Young's modulus, longitudinal speed of sound, maximum zone-centre phonon frequency without LO shift and transverse speed of sound for crystals of space group Pm

Listed below are 6 crystals of space group Pm with their Young's modulus, longitudinal speed of sound, maximum zone-centre phonon frequency without LO shift and transverse speed of sound. All values were calculated with PET-OMat-S, using UPET.

```
crystal,Young's modulus (GPa),longitudinal speed of sound (km/s),"max. phonon at Γ, no LO shift (cm⁻¹)",transverse speed of sound (km/s)
GaCuTeS,19,2.623,316.0,1.260
MgHg3S4,46,3.485,317.8,1.673
NiCu5Sn2,121,4.428,223.3,2.252
Hf2NbNiSi4,140,4.946,448.8,2.572
MnAl5Co2AuPt,142,4.935,358.9,2.484
Co3PtSi2Ge2,191,5.459,397.0,2.872
```

- Crystals with a higher longitudinal speed of sound mostly have a higher Young's modulus as well.
- One exception: Hf2NbNiSi4 has a higher longitudinal speed of sound than MnAl5Co2AuPt, 4.946 km/s against 4.935 km/s, but a lower Young's modulus, 140 GPa against 142 GPa.
- The lowest Young's modulus is that of GaCuTeS, 19 GPa. The highest is that of Co3PtSi2Ge2, 191 GPa.

Calculations of this kind do not show whether all of these crystals can be made. Some exist only on paper.